Computed values for crystals of the CsCl type: volume per atom and density

Calculated volume per atom and density are given for 9 crystals of the CsCl type. The calculations were done with PBE in the unnamed plane-wave code. The mean atomic mass was not calculated here. It is given by the chemical formula alone.

```
crystal	volume per atom (Å³)	mean atomic mass (u)	density (g/cm³)
IrAs	15.6	134	14.20
RhSb	18.3	112	10.18
NaIr	16.9	108	10.59
TaN	10.4	97	15.55
CsCl	37.2	84	3.76
NaI	33.5	75	3.71
ZnSe	18.6	72	6.46
PdCl	17.1	71	6.88
NiSi	11.4	43	6.30
```

On the whole, the density is lower in crystals whose volume per atom is larger. The trend is not without exceptions. RhSb is an exception. Its volume per atom is larger than that of NiSi (18.3 Å³ against 11.4 Å³). Yet its density, 10.18 g/cm³, is higher than that of NiSi, 6.30 g/cm³. RhSb is denser than NiSi, although its volume per atom is larger. This is explained by the mass of its atoms. Their mean mass is 112 u, against 43 u for NiSi. Since density is mean atomic mass divided by volume per atom, the heavier atoms account for the difference. The volume per atom ranges from 10.4 Å³ for TaN to 37.2 Å³ for CsCl.